### Values of change in volume per atom, gap between filled and empty levels, maximum atomic spin moment and distance to the site's neighbours in point defects in crystals that contain zinc

Calculations with r2SCAN, run in VASP 6.6.1, provide the change in volume per atom, gap between filled and empty levels, maximum atomic spin moment and distance to the site's neighbours of the 6 point defects in crystals that contain zinc below.

```
crystal     crystal structure                      defect  change in volume (%)  gap between filled and empty levels (eV)  max. spin moment of an atom (μB)  mean distance to neighbours (Å)
MgZn2O3                  Imm2                      10% Mn                 0.725                                     0.891                               4.4                             2.04
MgZn2CdO4                Amm2  Ag-doped, cell of 32 atoms                -0.742                                     0.447                               0.3                             2.21
ZnO                  wurtzite  Ag-doped, cell of 36 atoms                 1.559                                     0.000                               0.3                             2.22
Mg2Zn3O5                   Cm                    16.7% Au                 2.018                                     0.246                               0.4                             2.25
Zn2CdO3                    R3   P-doped, cell of 24 atoms                 4.825                                     0.000                               0.3                             2.33
MgZnCd3Te5                R3m  Bi-doped, cell of 30 atoms                 0.574                                     0.215                               0.4                             2.87
```

A larger gap between filled and empty levels generally goes along with a smaller distance to the site's neighbours in this table, although the trend is not strict. Bi-doped MgZnCd3Te5 runs against this trend. Its gap between filled and empty levels is larger than that of Ag-doped ZnO (0.215 eV against 0.000 eV), yet its distance to the site's neighbours is larger (2.87 Å against 2.22 Å).